## A data brief on films that contain nickel: mean nearest-neighbour distance and surface energy

The mean nearest-neighbour distance and surface energy shown for the following 14 films that contain nickel were obtained by calculation, with MACE-MPA-0 as the method and MACE as the code.

```
crystal         crystal structure    film  mean nearest-neighbour distance (Å)  surface energy (J/m²)
NiCuAgSn(100)              Pmn2_1   6.7 Å                                 2.67                    0.8
ZrNi(010)                    Cmcm   9.9 Å                                 2.64                    1.4
NiRu(10-10)                  R-3m   6.0 Å                                 2.52                    2.4
FeNi(110)                  P4/mmm   8.9 Å                                 2.48                    2.6
Fe2CoNi(110)               P4/mmm   7.2 Å                                 2.47                    2.4
Zn2GaNi3(110)              P4/mmm   5.9 Å                                 2.46                    1.4
NiCu(11-20)                  R-3m   4.9 Å                                 2.43                    2.0
FeNi3(100)                   Pmmn   4.0 Å                                 2.43                    1.8
NiPtGe2(010)               P2_1/m   3.6 Å                                 2.41                    0.9
Ni2SbAs(11-20)              P-6m2   5.6 Å                                 2.40                    0.9
NiPdSiGe(100)              Pmn2_1  10.0 Å                                 2.37                    1.3
VNi2(010)                    Immm   3.5 Å                                 2.37                    2.6
NiGe(110)                    Pnma   5.8 Å                                 2.32                    1.4
FeNiB2(010)                Pmc2_1  11.7 Å                                 1.93                    2.3
```

No clear trend links the surface energy to the mean nearest-neighbour distance in the data shown. The mean nearest-neighbour distance is largest for NiCuAgSn(100) and smallest for FeNiB2(010), with values of 2.67 Å and 1.93 Å.